The following table reports the maximum gap near the Fermi level and maximum atomic spin moment of 9 point defects in crystals that contain oxygen. All values were computed at the PBEsol level with GPAW 26.7.0. All structures used here were relaxed beforehand with PBE.

\begin{tabular}{lrrrr}
\hline
crystal & crystal structure & defect & max. gap near the Fermi level (eV) & max. spin moment of an atom (μB) \\
\hline
YTaO4 & C2/c & Ta vacancy, cell of 23 atoms & 3.4 & 0.7 \\
SiO2 & Pna2\_1 & Cu interstitial, cell of 25 atoms & 1.5 & 0.2 \\
TiWBi2O8 & C2 & 12.5\% N & 1.2 & 0.3 \\
Al2GaInO6 & R3 & 16.7\% N & 1.4 & 0.3 \\
Ga3InO6 & R3 & In vacancy, cell of 39 atoms & 1.6 & 0.3 \\
Al3GaO6 & R3 & Al vacancy (site 3 of 3), cell of 69 atoms & 4.2 & 0.2 \\
SnO2 & Cmmm & Sn vacancy (site 2 of 2), −2.4\% biaxial strain in the (110) plane, cell of 23 atoms & 1.0 & 0.4 \\
ZrHfSi2O8 & I-4m2 & 12.5\% N & 3.0 & 0.3 \\
CaPtB2O6 & R-3 & 12.5\% Si & 1.6 & 0.6 \\
\hline
\end{tabular}

In the present data, the maximum gap near the Fermi level gives no reliable indication of the maximum atomic spin moment.